**The volume per atom, band gap, density of states near the Fermi level and density of crystals that contain scandium**

The following table gives calculated values for 8 crystals that contain scandium: the volume per atom, band gap, density of states near the Fermi level and density, obtained with PBE in VASP.

\begin{tabular}{lrrrrr}
\hline
crystal & structure & volume per atom (Å³) & band gap (eV) & DOS within 0.2 eV of the Fermi level (states/eV per atom) & density (g/cm³) \\
\hline
Sc2TaNbSe6 & R3 & 22.585 & 0.00 & 0.51 & 6.158 \\
ScTaGe4 & F222 & 17.233 & 0.00 & 0.37 & 8.293 \\
Sc6InSnC2 & Fm-3m & 18.770 & 0.00 & 0.36 & 4.665 \\
Sc2AlSb3 & P-6m2 & 25.505 & 0.00 & 0.33 & 5.232 \\
CuScO2 & P4/mmm & 10.741 & 0.00 & 0.30 & 5.430 \\
ScCuSi & P-62m & 15.689 & 0.00 & 0.19 & 4.819 \\
Sc5PN4 & I4/m & 12.991 & 0.00 & 0.06 & 3.985 \\
Sc2CO & P-6m2 & 14.200 & 0.00 & 0.06 & 3.447 \\
\hline
\end{tabular}

The highest density belongs to ScTaGe4, at 8.293 g/cm³. The lowest density belongs to Sc2CO, at 3.447 g/cm³. Crystals with a higher density tend to have a higher density of states near the Fermi level as well, though not without exception. The trend does not hold for CuScO2 and Sc6InSnC2. Although CuScO2 has the higher density, 5.430 g/cm³ compared with 4.665 g/cm³, its density of states near the Fermi level of 0.30 states/eV per atom is lower than that of Sc6InSnC2, 0.36 states/eV per atom.